# Table of mean nearest-neighbour distance and surface energy for films that contain arsenic

The table lists the mean nearest-neighbour distance and surface energy of 9 films that contain arsenic, calculated with PET-MAD-S 1.6 in UPET 0.3.1.

```
crystal           crystal structure    film  mean nearest-neighbour distance (Å)  surface energy (J/m²)
FeAsCl(010)                  Pmn2_1  11.4 Å                               2.2496                    1.8
AlInAs2(11-20)                  R3m   6.2 Å                               2.4841                    0.7
AlGaAsP(010)                 Pmc2_1  20.4 Å                               2.3827                    0.7
AlIn3As4(010)                    Cm  10.5 Å                               2.5366                    0.6
AlGa2As3(100)                 I-4m2   4.1 Å                               2.4016                    0.6
ZnSnSbAs(11-20)                 R3m  10.6 Å                               2.5634                    0.6
Al2In3As5(11-20)                R3m   4.2 Å                               2.4939                    0.5
KSr2AsI2(11-20)               P-6m2   4.5 Å                               3.1570                    0.3
Hg2AsI(11-20)                   R3m   6.8 Å                               2.5856                    0.1
```

On the whole, the mean nearest-neighbour distance is smaller where the surface energy is higher. The tendency does not hold for ZnSnSbAs(11-20) and Al2In3As5(11-20). Although ZnSnSbAs(11-20) has the higher surface energy of the two (0.6 J/m², 0.5 J/m²), its mean nearest-neighbour distance of 2.5634 Å is larger than the 2.4939 Å of Al2In3As5(11-20). The extremes of surface energy are FeAsCl(010) with 1.8 J/m² and Hg2AsI(11-20) with 0.1 J/m².